The table below lists the formation energy and Fermi velocity of 8 crystals of two elements, all calculated with revPBE in Quantum ESPRESSO 7.5.

```json
[
  {"crystal": "FePt3", "structure": "Cu3Au type", "formation energy (eV/atom)": -0.2257, "mean Fermi velocity (×10⁵ m/s)": 3.27},
  {"crystal": "ZrC", "structure": "rock salt", "formation energy (eV/atom)": -0.9155, "mean Fermi velocity (×10⁵ m/s)": 5.66},
  {"crystal": "ZrS", "structure": "rock salt", "formation energy (eV/atom)": -1.2957, "mean Fermi velocity (×10⁵ m/s)": 7.79},
  {"crystal": "FePd3", "structure": "Cu3Au type", "formation energy (eV/atom)": -0.1246, "mean Fermi velocity (×10⁵ m/s)": 3.16},
  {"crystal": "NiBi", "structure": "NiAs type", "formation energy (eV/atom)": 0.0045, "mean Fermi velocity (×10⁵ m/s)": 5.75},
  {"crystal": "TaAl", "structure": "R-3m", "formation energy (eV/atom)": -0.0760, "mean Fermi velocity (×10⁵ m/s)": 4.69},
  {"crystal": "AlMo", "structure": "R-3m", "formation energy (eV/atom)": -0.0123, "mean Fermi velocity (×10⁵ m/s)": 5.69},
  {"crystal": "NiS", "structure": "NiAs type", "formation energy (eV/atom)": -0.1838, "mean Fermi velocity (×10⁵ m/s)": 3.18}
]
```

Across these crystals, the formation energy showed no clear dependence on the Fermi velocity. At the top of the range for formation energy stood NiBi with 0.0045 eV/atom, and at the bottom stood ZrS with -1.2957 eV/atom.